Calculations with r2SCAN in GPAW 26.7.0 gave the band gap and density of 12 crystals that contain cadmium, which are collected in the table below.

| crystal | structure | band gap (eV) | density (g/cm³) |
|---|---|---|---|
| Cd4TeSe3 | Cm | 0.822 | 5.6 |
| MgCdSe2 | P-6m2 | 0.766 | 4.7 |
| Cd2HgTe3 | Pm | 0.575 | 6.4 |
| ZnCdCu2O4 | Pm | 0.000 | 6.1 |
| Mg6ZnCdO8 | P2/m | 3.451 | 4.7 |
| CdHg4Te4Se | I-4 | 0.000 | 7.3 |
| Cd2SeS | P6_3mc | 1.169 | 5.2 |
| LiCdBi | half-Heusler | 0.000 | 6.8 |
| CdPtTeSe | P4/mmm | 0.000 | 9.6 |
| CaZnCdSe3 | P3m1 | 1.456 | 4.4 |
| Zn2CdTe3 | P3m1 | 1.377 | 5.7 |
| Zn2Cd | P6/mmm | 0.000 | 7.8 |

Of the crystals in the table, CdPtTeSe had the highest density, at 9.6 g/cm³, and CaZnCdSe3 the lowest, at 4.4 g/cm³. The band gap and the density generally moved in opposite directions: a larger band gap mostly went with a lower density. This tendency did not hold for Zn2CdTe3 and MgCdSe2. Although Zn2CdTe3 had the larger band gap (1.377 eV against 0.766 eV), its density of 5.7 g/cm³ was higher than the 4.7 g/cm³ of MgCdSe2.

Not all of these crystals were necessarily accessible in practice. The calculations did not address this, and some structures were purely hypothetical.